**A comparison of band gaps in crystals that contain rubidium**

The table below lists the band gaps of 16 crystals that contain rubidium, calculated with HSE06@PBE in GPAW 26.7.0. All structures were first relaxed using r2SCAN, and the present calculations were performed on these relaxed structures. It should be added that the mean atomic mass follows from the formula alone and is not an outcome of the calculations.

| crystal | structure | mean atomic mass (u) | band gap (eV) |
|---|---|---|---|
| RbAlF4 | Pmmn | 31.41 | 9.56 |
| RbClO3 | R3m | 33.78 | 6.86 |
| RbBS3 | P2_1/c | 38.49 | 3.49 |
| Rb2KAsF6 | Fm-3m | 39.89 | 5.95 |
| Rb2KAsCl3F3 | Fmm2 | 44.83 | 4.60 |
| RbAsO2 | Pbcm | 48.10 | 5.21 |
| Rb2Li2SeS | P4mm | 49.31 | 3.50 |
| Cs5Rb6NaO12 | Pmm2 | 58.01 | 2.95 |
| RbAuH2S2 | Pm | 58.10 | 2.15 |
| RbYBr2Cl2 | R3m | 67.51 | 5.58 |
| Rb2TaAgS4 | Fddd | 73.50 | 3.71 |
| Rb12IBr10Cl | C2/m | 82.79 | 4.78 |
| Rb2PtSi2 | P-3m1 | 84.44 | 0.41 |
| RbIn2AgBr8 | P-1 | 88.52 | 1.96 |
| Rb2AgI3 | P-3m1 | 109.92 | 3.46 |
| Rb2TeI6 | Fm-3m | 117.77 | 1.87 |

An inverse relation between band gap and mean atomic mass is apparent. Crystals whose band gap is larger generally have a lower mean atomic mass, though not in every case. One departure from the trend concerns RbYBr2Cl2 and RbBS3. With 5.58 eV against 3.49 eV, RbYBr2Cl2 has the larger band gap, but its mean atomic mass (67.51 u) is higher than that of RbBS3 (38.49 u). Although Rb2Li2SeS and Rb2AgI3 are close in band gap, at 3.50 eV and 3.46 eV, their mean atomic mass differs markedly, being 49.31 u and 109.92 u respectively.